Crystals of two elements and their Fermi velocity, net spin moment per atom and density of states near the Fermi level

The table lists 10 crystals of two elements. For each crystal it gives the Fermi velocity, net spin moment per atom and density of states near the Fermi level. All values were calculated with r2SCAN in the unnamed plane-wave code. The structures used here come from a relaxation with PBE.

```
crystal,mean Fermi velocity (×10⁵ m/s),net moment per atom (μB),DOS within 0.2 eV of the Fermi level (states/eV per atom)
TiCo (CsCl type),4.1,0.4,0.606
CoPd (C2/m),3.4,1.2,0.873
FeNi (P4/mmm),5.0,1.8,0.622
Fe3Ge (Cu3Au type),5.2,1.9,0.406
FeO (NiAs type),1.5,2.0,0.509
MnCo3 (Cmmm),3.7,2.2,0.738
FeCo (R-3m),3.5,2.3,0.782
FeCo (Cmmm),5.6,2.3,0.484
Fe3Co (Cmmm),5.0,2.5,0.441
Mn2Pd (P-3m1),4.4,2.6,0.486
```

CoPd has the highest density of states near the Fermi level in the table, at 0.873 states/eV per atom. Fe3Ge has the lowest, at 0.406 states/eV per atom. Crystals with a higher Fermi velocity mostly have a lower density of states near the Fermi level. This is a tendency, not a strict rule. Compare MnCo3 with FeO. The Fermi velocity is higher for MnCo3, at 3.7 ×10⁵ m/s against 1.5 ×10⁵ m/s. The density of states near the Fermi level of MnCo3, 0.738 states/eV per atom, is nevertheless higher than that of FeO, 0.509 states/eV per atom. 6 crystals contain cobalt. Their mean density of states near the Fermi level is 0.654 states/eV per atom. The mean for the others is 0.506 states/eV per atom.